The table lists the calculated band gap, ionisation energy and electron affinity of 16 films with (101) faces, obtained at the PBEsol level with the unnamed code.

| crystal | crystal structure | film | band gap (eV) | ionisation energy (eV) | electron affinity (eV) |
|---|---|---|---|---|---|
| SrCu2S2(101) | I4/mmm | 10.7 Å | 0.692 | 4.476 | 3.8 |
| LaNbO4(101) | I4_1/a | 9.7 Å | 3.998 | 5.346 | 1.3 |
| CaMoO4(101) | I4_1/a | 4.7 Å | 4.384 | 7.292 | 2.9 |
| HfGeO4(101) | I4_1/a | 4.4 Å | 3.558 | 7.088 | 3.5 |
| NaMgAs(101) | P4/nmm | 11.2 Å | 0.508 | 4.829 | 4.3 |
| SrAlGaSe4(101) | P4/nbm | 9.6 Å | 1.911 | 5.701 | 3.8 |
| Ba3Sc2O6(101) | I4/mmm | 4.0 Å | 2.780 | 4.217 | 1.4 |
| LaZnPO(101) | P4/nmm | 7.3 Å | 1.081 | 2.921 | 1.8 |
| ZrO2(101) | P4_2/nmc | 8.8 Å | 3.646 | 6.813 | 3.2 |
| ScVO4(101) | I4_1/a | 4.4 Å | 3.228 | 7.382 | 4.2 |
| TiO2(101) | P4_2/mnm | 9.9 Å | 2.144 | 6.747 | 4.6 |
| SrB2C2(101) | I4/mcm | 8.9 Å | 0.333 | 3.640 | 3.3 |
| Si2Sn(101) | I4_1/amd | 8.0 Å, H-capped | 0.696 | 4.437 | 3.7 |
| Bi2TeO2(101) | I4/mmm | 3.8 Å | 0.952 | 4.621 | 3.7 |
| CaWO4(101) | I4_1/a | 9.5 Å | 4.305 | 6.144 | 1.8 |
| TeO2(101) | P4_12_12 | 4.1 Å | 2.169 | 5.829 | 3.7 |

Crystals with a larger band gap mostly had a higher ionisation energy as well. The tendency did not hold for LaNbO4(101) and TiO2(101). Although LaNbO4(101) had the larger band gap, 3.998 eV against 2.144 eV, its ionisation energy was lower (5.346 eV against 6.747 eV). The mean ionisation energy was 5.855 eV for the 11 crystals that contain oxygen and 4.617 eV for the remainder.